Here we list 8 crystals of two elements together with their Poisson's ratio and volume per atom. The values are results of CHGNet 0.3.0+D3(BJ) calculations that we run in the chgnet package.

```
crystal	Poisson's ratio	volume per atom (Å³)
HfSe2 (CdI2 type)	0.337	23.88
ZnTe (P6_222)	0.442	25.49
GaAs (zinc blende)	0.478	22.38
CdTe (zinc blende)	0.472	34.66
HfSe2 (Pa-3)	0.408	23.30
MgTe (rock salt)	0.375	25.31
AlAs (zinc blende)	0.426	22.52
AlSb (zinc blende)	0.485	28.79
```

Across the table, Poisson's ratio and volume per atom vary without a clear pattern between them. At the top of the range for Poisson's ratio stands AlSb with 0.485. At the bottom stands HfSe2 (CdI2 type) with 0.337.